# Overview of distance to the site's neighbours and substitution energy for point defects in crystals that contain germanium

For 10 point defects in crystals that contain germanium, the table lists distance to the site's neighbours and substitution energy. These are calculated values, obtained with PBEsol in VASP 6.6.1.

| crystal | crystal structure | defect | mean distance to neighbours (Å) | substitution energy (eV) |
|---|---|---|---|---|
| ZrTiSi2Ge2 | C2 | As-doped, cell of 36 atoms | 2.964 | -0.30 |
| Hf2Ge | I4/mcm | Sc-doped, cell of 24 atoms | 3.188 | 0.26 |
| SiGe2Sn | R3m | In-doped, cell of 28 atoms | 2.575 | 0.34 |
| Si5Ge | C2/m | As-doped, cell of 36 atoms | 2.445 | 0.34 |
| Hf8Al3Ge | P422 | Zn-doped, cell of 24 atoms | 2.782 | 0.53 |
| ScTaSiGeO8 | I-4m2 | Nb-doped, cell of 48 atoms | 2.120 | 0.64 |
| SiGeO4 | Cmmm | Al-doped, cell of 24 atoms | 1.881 | 0.99 |
| SiGe3O8 | R-3 | Sb-doped, cell of 24 atoms | 2.112 | 1.89 |
| Ba2ZnGe2O7 | P-42_1m | Sb-doped, cell of 24 atoms | 1.982 | 2.54 |
| Si3Ge3N8 | R3 | B-doped, cell of 28 atoms | 1.615 | 2.74 |

If you compare two crystals, the one with the higher substitution energy usually has the smaller distance to the site's neighbours. Zn-doped Hf8Al3Ge has a higher substitution energy than As-doped Si5Ge (0.53 eV against 0.34 eV), but its distance to the site's neighbours, 2.782 Å, is larger than that of As-doped Si5Ge, 2.445 Å. The substitution energy ranges from -0.30 eV for As-doped ZrTiSi2Ge2 up to 2.74 eV for B-doped Si3Ge3N8.